Crystals that contain germanium: density and volume per atom

Calculations with r2SCAN in VASP 6.6.1 gave density and volume per atom for 11 crystals that contain germanium, as tabulated below. The mean atomic mass needs no calculation. It is fixed by the formula.

```
crystal            mean atomic mass (u)  density (g/cm³)  volume per atom (Å³)
HfTa5Ge3C3 (P3m1)                111.43             10.7                17.242
Ni4SiGe (Pmmn)                    55.91              8.4                11.091
CeCuGeH (P-3m1)                   69.33              7.4                15.465
V3Ge (P6_3/mmc)                   56.36              6.9                13.542
CdGe2SnN4 (Cm)                    54.05              6.6                13.645
GeSnN2 (Ima2)                     54.84              6.5                13.940
SiGe4Sn3 (R3)                     84.34              5.7                24.604
SiGe9 (R3m)                       68.18              5.0                22.585
SiGeSn (Cm)                       73.14              4.8                25.512
Si3Ge5Sn2 (Imm2)                  68.48              4.7                23.949
CaGeN2 (R-3m)                     35.18              3.3                17.822
```

At the top of the density range is HfTa5Ge3C3 with 10.7 g/cm³. At the bottom is CaGeN2 with 3.3 g/cm³. The table shows a tendency for density to be lower where volume per atom is larger. An exception: HfTa5Ge3C3 has a volume per atom of 17.242 Å³ against 13.542 Å³ for V3Ge, so the larger value, but a density of 10.7 g/cm³ against 6.9 g/cm³, which is higher. Although the atoms of HfTa5Ge3C3 take up more room than those of V3Ge, HfTa5Ge3C3 is the denser crystal. Its atoms are heavier on average, 111.43 u against 56.36 u, and this outweighs the larger volume. The same deviation appears for SiGe4Sn3 and CaGeN2. With 24.604 Å³ against 17.822 Å³, the volume per atom of SiGe4Sn3 is larger. Its density, 5.7 g/cm³, is nevertheless higher than that of CaGeN2, 3.3 g/cm³. SiGe4Sn3 has the larger volume per atom, yet it is denser than CaGeN2. The reason is the mean atomic mass: 84.34 u for SiGe4Sn3 against 35.18 u for CaGeN2.

Some of these crystals exist only on paper. Calculations of this kind cannot show whether all of them can be made.